### Table of minimum direct gap, longitudinal speed of sound and shear modulus for crystals that contain arsenic

The values of minimum direct gap, longitudinal speed of sound and shear modulus in this table are calculated, not measured. They come from PBE runs in VASP for 10 crystals that contain arsenic. The column of mean atomic mass comes from the formula, not from the calculations.

| crystal | structure | minimum direct gap (eV) | mean atomic mass (u) | longitudinal speed of sound (km/s) | shear modulus (GPa) |
|---|---|---|---|---|---|
| Hg2As3I | C2/c | 0.72 | 125.47 | 2.686 | 15 |
| Al2GaSb2As | P3m1 | 0.28 | 73.69 | 4.656 | 31 |
| Ga2InAs2P | Imm2 | 0.24 | 72.51 | 4.734 | 37 |
| Mg3As2 | P-3m1 | 0.85 | 44.55 | 4.951 | 23 |
| Zr4Co4Sb3As | P-43m | 1.25 | 86.74 | 5.553 | 78 |
| AlAs | wurtzite | 1.68 | 50.95 | 5.749 | 39 |
| OsAsP | Pmn2_1 | 1.03 | 98.71 | 6.012 | 135 |
| Fe2SbAsS2 | Pc | 0.73 | 62.08 | 6.322 | 101 |
| Al3Ga3AsP5 | Pmm2 | 1.53 | 43.33 | 6.454 | 48 |
| Al5AsP4 | R3m | 2.27 | 33.37 | 7.354 | 46 |

- In this table, the longitudinal speed of sound tends to be higher where the shear modulus is higher.
- OsAsP and Al5AsP4 do not fit the tendency. The shear modulus is 135 GPa for OsAsP and 46 GPa for Al5AsP4. The longitudinal speed of sound is 6.012 km/s for OsAsP and 7.354 km/s for Al5AsP4, so the longitudinal speed of sound of OsAsP is lower.
- Of all entries, OsAsP shows the highest shear modulus (135 GPa). The lowest shear modulus belongs to Hg2As3I (15 GPa).

Calculations of this kind do not show whether all of these crystals can be made. Some exist only on paper.